Films that contain oxygen: calculated electron affinity, band gap and ionisation energy

Here I report calculated electron affinity, band gap and ionisation energy for 11 films that contain oxygen. All values come from r2SCAN+rVV10 calculations carried out in VASP 6.6.1. The geometries come from an earlier relaxation with PBE, not from the method used for the properties.

```json
[
  {"crystal": "La2O3(0001)", "crystal structure": "P-3m1", "film": "12.4 Å", "electron affinity (eV)": 1.4, "band gap (eV)": 4.412, "ionisation energy (eV)": 5.831},
  {"crystal": "Ba2PdO3(010)", "crystal structure": "Immm", "film": "8.3 Å", "electron affinity (eV)": 2.7, "band gap (eV)": 0.490, "ionisation energy (eV)": 3.222},
  {"crystal": "HfO2(100)", "crystal structure": "–", "film": "10 Å, O at the surface", "electron affinity (eV)": 3.4, "band gap (eV)": 4.685, "ionisation energy (eV)": 8.086},
  {"crystal": "MgTi2O5(001)", "crystal structure": "Cmcm", "film": "15.2 Å", "electron affinity (eV)": 3.8, "band gap (eV)": 2.611, "ionisation energy (eV)": 6.435},
  {"crystal": "Si2SeO3(001)", "crystal structure": "–", "film": "7 Å, Se at the surface", "electron affinity (eV)": 3.9, "band gap (eV)": 2.807, "ionisation energy (eV)": 6.754},
  {"crystal": "Si2SO3(001)", "crystal structure": "–", "film": "7 Å, S at the surface", "electron affinity (eV)": 4.1, "band gap (eV)": 3.303, "ionisation energy (eV)": 7.359},
  {"crystal": "In2O3(0001)", "crystal structure": "R-3c", "film": "4.9 Å", "electron affinity (eV)": 4.2, "band gap (eV)": 1.596, "ionisation energy (eV)": 5.822},
  {"crystal": "Cu2O(111)", "crystal structure": "Pn-3m", "film": "12.5 Å", "electron affinity (eV)": 4.3, "band gap (eV)": 0.601, "ionisation energy (eV)": 4.916},
  {"crystal": "NbVO4(100)", "crystal structure": "Imm2", "film": "8.0 Å", "electron affinity (eV)": 4.5, "band gap (eV)": 0.271, "ionisation energy (eV)": 4.740},
  {"crystal": "Hf2SeO3(100)", "crystal structure": "–", "film": "10 Å, Se at the surface", "electron affinity (eV)": 5.0, "band gap (eV)": 0.586, "ionisation energy (eV)": 5.602},
  {"crystal": "SnO2(001)", "crystal structure": "rutile", "film": "6.5 Å", "electron affinity (eV)": 6.1, "band gap (eV)": 1.151, "ionisation energy (eV)": 7.246}
]
```

Of all entries, HfO2(100) has the largest band gap (4.685 eV) and NbVO4(100) the smallest (0.271 eV). Crystals with a larger band gap tend to have a higher ionisation energy as well. Compare La2O3(0001) and SnO2(001). The band gap of La2O3(0001) is larger (4.412 eV against 1.151 eV), but its ionisation energy is lower (5.831 eV against 7.246 eV), contrary to the tendency.